For 11 point defects in crystals that contain ruthenium, density of states near the Fermi level, defect formation energy, maximum shift of a host atom and outward shift of the neighbours were calculated with r2SCAN, using VASP.

| crystal | crystal structure | defect | DOS within 0.4 eV of the Fermi level (states/eV per atom) | defect formation energy (eV) | max. shift of a host atom (Å) | mean outward shift of neighbours (Å) |
|---|---|---|---|---|---|---|
| NbAlCuRu | Pmmm | Cu vacancy, cell of 31 atoms | 0.5 | 0.87 | 0.08 | -0.052 |
| RuReB4 | P-6m2 | Re vacancy, cell of 23 atoms | 0.3 | 6.05 | 0.05 | -0.034 |
| Ru5Si3 | Pbam | Si vacancy (13-fold site), cell of 31 atoms | 0.7 | 3.54 | 0.40 | -0.030 |
| PtRu2 | R32 | Ru-on-Pt antisite, cell of 24 atoms | 1.1 | -0.45 | 0.03 | -0.026 |
| ZrRuP | P-62m | Zr vacancy, cell of 26 atoms | 0.4 | 2.97 | 0.39 | -0.023 |
| Al4CuRu | P4/mmm | Ru-on-Al antisite, cell of 24 atoms | 0.5 | 1.08 | 0.26 | -0.012 |
| YRu2Si2 | I4/mmm | Ru-on-Y antisite, cell of 25 atoms | 0.5 | 4.69 | 0.08 | -0.006 |
| TiNbAl2Ru4 | P4/mmm | Al vacancy (site 1 of 2), cell of 31 atoms | 0.7 | 5.47 | 0.04 | 0.001 |
| RuMoN2 | P6_3/mmc | Ru vacancy, cell of 31 atoms | 0.6 | -2.83 | 0.13 | 0.006 |
| TiRu | CsCl type | Ti-on-Ru antisite, cell of 32 atoms | 0.4 | 3.92 | 0.03 | 0.034 |
| RuC2 | Pmmn | C vacancy, cell of 23 atoms | 0.5 | 2.81 | 1.11 | 0.047 |

In this table the maximum shift of a host atom and the outward shift of the neighbours show no clear relation. The largest outward shift of the neighbours belongs to the C vacancy in RuC2 (0.047 Å), the smallest to the Cu vacancy in NbAlCuRu (-0.052 Å).